**Calculated volume per atom, density, formation energy and density of states near the Fermi level of crystals that contain lead**

I calculated the volume per atom, density, formation energy and density of states near the Fermi level of 9 crystals that contain lead with PBEsol, running VASP 6.6.1, and set out the values in the table below. I should add that these calculations say nothing about whether each of these crystals can actually be made. Some are known only from calculations.

```
crystal            volume per atom (Å³)  density (g/cm³)  formation energy (eV/atom)  DOS within 0.2 eV of the Fermi level (states/eV per atom)
ZrNbPb2O6 (Fm-3m)                 13.69              8.4                     -2.3055                                                        0.4
K2PdPbO4 (I-4m2)                  14.82              6.4                     -0.9141                                                        0.2
LaPt2GePb (Pmm2)                  21.43             12.5                     -0.7121                                                        0.6
SrSn2PbSe6 (Imm2)                 27.88              6.0                     -0.5719                                                        0.3
ZrPb (Pnma)                       23.85             10.4                     -0.1513                                                        0.3
MgPb (C2/m)                       25.41              7.6                     -0.0772                                                        0.4
Cd7Pb (P4/mmm)                    22.40              9.2                      0.0434                                                        0.4
Si3Ge5Pb2 (I-4m2)                 24.86              5.8                      0.1939                                                        0.1
IrPb (CsCl type)                  18.77             17.7                      0.6128                                                        1.3
```

Of the crystals in the table, IrPb has the highest density of states near the Fermi level, 1.3 states/eV per atom, and Si3Ge5Pb2 the lowest, 0.1 states/eV per atom. A higher density of states near the Fermi level goes, in most cases, with a higher density. A counterexample: MgPb (density of states near the Fermi level 0.4 states/eV per atom, density 7.6 g/cm³) and ZrPb (density of states near the Fermi level 0.3 states/eV per atom, density 10.4 g/cm³). The density of states near the Fermi level of MgPb is higher, yet its density is lower.